Worked example: layer spacing, mean nearest-neighbour distance and interlayer binding energy of sheets that contain tellurium

In this exercise we look at 7 sheets that contain tellurium. For each one, the layer spacing, mean nearest-neighbour distance and interlayer binding energy were calculated with PET-OMat-S+D3(BJ), using UPET.

```json
[
  {"crystal": "WTeS", "form": "turned 180°, S over W", "layer spacing (Å)": 6.4671, "mean nearest-neighbour distance (Å)": 2.525, "binding energy of the two layers (J/m²)": 0.60},
  {"crystal": "MnBi2Te4", "form": "parallel, Te over Te", "layer spacing (Å)": 14.5469, "mean nearest-neighbour distance (Å)": 2.973, "binding energy of the two layers (J/m²)": 0.21},
  {"crystal": "GaInTeS", "form": "turned 180°, S over a hollow", "layer spacing (Å)": 8.0817, "mean nearest-neighbour distance (Å)": 2.604, "binding energy of the two layers (J/m²)": 0.30},
  {"crystal": "WTeSe", "form": "parallel, Te over a hollow", "layer spacing (Å)": 6.6489, "mean nearest-neighbour distance (Å)": 2.606, "binding energy of the two layers (J/m²)": 0.57},
  {"crystal": "ZnSnTe2", "form": "turned 180°, Te over a hollow", "layer spacing (Å)": 8.0203, "mean nearest-neighbour distance (Å)": 2.712, "binding energy of the two layers (J/m²)": 0.39},
  {"crystal": "Bi2Te3", "form": "turned 180°, Te over Te", "layer spacing (Å)": 11.2616, "mean nearest-neighbour distance (Å)": 3.091, "binding energy of the two layers (J/m²)": 0.19},
  {"crystal": "InTe", "form": "turned 180°, Te over Te", "layer spacing (Å)": 9.5384, "mean nearest-neighbour distance (Å)": 2.822, "binding energy of the two layers (J/m²)": 0.17}
]
```

The mean nearest-neighbour distance ranges from 2.525 Å for WTeS up to 3.091 Å for Bi2Te3. As a rule, mean nearest-neighbour distance and layer spacing move together in this table. A larger mean nearest-neighbour distance tends to come with a larger layer spacing, though not in every case. Compare WTeSe and GaInTeS. WTeSe has the larger mean nearest-neighbour distance, 2.606 Å against 2.604 Å. But its layer spacing, 6.6489 Å, is smaller than the 8.0817 Å of GaInTeS.